Calculated change in volume per atom, substitution energy and distance to the site's neighbours of aluminium-doped crystals

The table below lists the change in volume per atom, substitution energy and distance to the site's neighbours of 11 aluminium-doped crystals. All values were calculated with PET-OMAD-S in UPET 0.3.1.

```
crystal   crystal structure                      defect  change in volume (%)  substitution energy (eV)  mean distance to neighbours (Å)
ZrB2                 P6/mmm  Al-doped, cell of 24 atoms                  4.67                       3.2                             2.01
SiO2               P4_2/mnm  Al-doped, cell of 24 atoms                  1.92                       1.4                             1.86
TaC               rock salt  Al-doped, cell of 32 atoms                 −0.72                       1.6                             2.18
W2B                  I4/mcm  Al-doped, cell of 24 atoms                  2.92                       2.0                             2.46
Si4Ge                  R-3m  Al-doped, cell of 30 atoms                  0.69                       0.7                             2.41
Y2Ga8Cu              P4/mmm  Al-doped, cell of 33 atoms                  0.04                       0.2                             2.98
Ti7PtSi8                 Pm  Al-doped, cell of 32 atoms                  0.71                       0.4                             2.64
MgZnO2                 Ama2  Al-doped, cell of 32 atoms                 −0.23                      −2.6                             1.80
RuSi                  P2_13  Al-doped, cell of 32 atoms                  0.19                       0.3                             2.71
HgS                  P6_3mc  Al-doped, cell of 36 atoms                 −1.14                      −2.0                             2.30
InCuTe2               I-42d  Al-doped, cell of 32 atoms                 −1.22                      −0.2                             2.66
```

The substitution energy ranges from −2.6 eV for Al-doped MgZnO2 to 3.2 eV for Al-doped ZrB2. When we compare substitution energy and change in volume per atom, we find that the two tend to rise together: a higher substitution energy mostly goes with a larger change in volume per atom. The tendency does not hold for every pair. Compare Al-doped TaC and Al-doped Ti7PtSi8: Al-doped TaC has the higher substitution energy (1.6 eV against 0.4 eV), while its change in volume per atom is smaller (−0.72 % against 0.71 %). The defect energies below are for neutral defects, with atoms exchanged with the pure elements.